### Mean nearest-neighbour distance and work function of films with (110) faces

Here we look at 6 films with (110) faces. For each one, PBE+D3 calculations in CP2K gave the mean nearest-neighbour distance and work function shown in the table.

| crystal | crystal structure | film | mean nearest-neighbour distance (Å) | work function (eV) |
|---|---|---|---|---|
| CdO(110) | rock salt | 11.7 Å | 2.3295 | 4.8 |
| Sr2Ca5(110) | – | 14 Å, Sr at the surface | 3.8545 | 2.4 |
| Ba2Ca5(110) | – | 14 Å, Ba at the surface | 3.8476 | 2.1 |
| LuSe(110) | rock salt | 8.0 Å | 2.7899 | 3.2 |
| Mg2ZnHgO4(110) | – | 8 Å, Hg at the surface | 2.1111 | 3.8 |
| Ca(110) | – | 14 Å, Ca at the surface | 3.8571 | 2.6 |

Among these crystals, Ba2Ca5(110) has the smallest work function (2.1 eV) and CdO(110) the largest (4.8 eV). As a rule, the larger the mean nearest-neighbour distance, the smaller the work function, though not without exceptions.

An exception is Ca(110): its mean nearest-neighbour distance is larger than that of Ba2Ca5(110) (3.8571 Å against 3.8476 Å), yet its work function is larger (2.6 eV against 2.1 eV). The 3 crystals that contain calcium have a mean work function of 2.4 eV, the others one of 3.9 eV.